Table of density and volume per atom for crystals of four elements

Calculated values (PET-MAD-S 1.6, UPET) of the density and volume per atom for 9 crystals of four elements follow.

| crystal | structure | density (g/cm³) | volume per atom (Å³) |
|---|---|---|---|
| Al2InSb2P | P3m1 | 4.378 | 28.019 |
| TaNbV2O10 | Pm | 4.872 | 13.042 |
| Mg3In3SiGe | P1 | 4.730 | 22.735 |
| Zn2InCuSe4 | I-42m | 5.486 | 23.648 |
| Ir2SbAsS2 | P2_1 | 10.126 | 17.635 |
| TiAlRhRu | P4mm | 8.266 | 14.003 |
| La2Ru6SiGe3 | P-6m2 | 9.020 | 17.338 |
| Hf2Pb2P3Cl3 | P-6m2 | 6.949 | 23.194 |
| La2AgAu4Pb | R-3m | 12.338 | 23.229 |

The highest density in the table belongs to La2AgAu4Pb (12.338 g/cm³), the lowest to Al2InSb2P (4.378 g/cm³). Sorting by volume per atom gives no recognisable order in density. To get the density in g/cm³, divide the mean atomic mass (in u) by the volume per atom (in Å³) and multiply by 1.6605.